**Results on volume per atom and density for crystals that contain ruthenium**

So far, 9 crystals that contain ruthenium have been calculated with PET-OMAD-S in UPET 0.3.1, and their volume per atom and density are listed in the table. Unlike the other columns, the mean atomic mass comes from the formula and not from the calculations.

| crystal | structure | volume per atom (Å³) | density (g/cm³) | mean atomic mass (u) |
|---|---|---|---|---|
| AgIrRu2 | Pmmm | 14.295 | 14.59 | 125.6 |
| PtRu3 | Pmm2 | 13.705 | 15.09 | 124.6 |
| NbRu2Mo | P4/mmm | 14.884 | 10.91 | 97.7 |
| FeRu | WC type | 11.733 | 11.10 | 78.5 |
| ZrNbRu2Si2 | Pm | 15.014 | 8.16 | 73.7 |
| Al4RuOs | C2/m | 13.722 | 8.05 | 66.5 |
| RuMo3Si8 | Cmmm | 14.882 | 5.71 | 51.1 |
| Co2NiRuSi8 | R3m | 13.149 | 5.29 | 41.9 |
| Co2NiRuSi8 | Cm | 13.164 | 5.28 | 41.9 |

With some exceptions, the crystals whose density is higher also show a higher mean atomic mass. The trend does not hold for PtRu3 and AgIrRu2. Although PtRu3 has the higher density (15.09 g/cm³ against 14.59 g/cm³), its mean atomic mass is lower: 124.6 u against 125.6 u. Although its atoms are heavier, AgIrRu2 is the less dense of the two, because they take up more room: 14.295 Å³ per atom against 13.705 Å³ for PtRu3. Density is mean atomic mass over volume per atom, so this accounts for the difference. Taking the 4 crystals that contain silicon separately, their mean density is 6.11 g/cm³, and that of the others 11.95 g/cm³. For density, the range runs from 5.28 g/cm³ for Co2NiRuSi8 (Cm) up to 15.09 g/cm³ for PtRu3.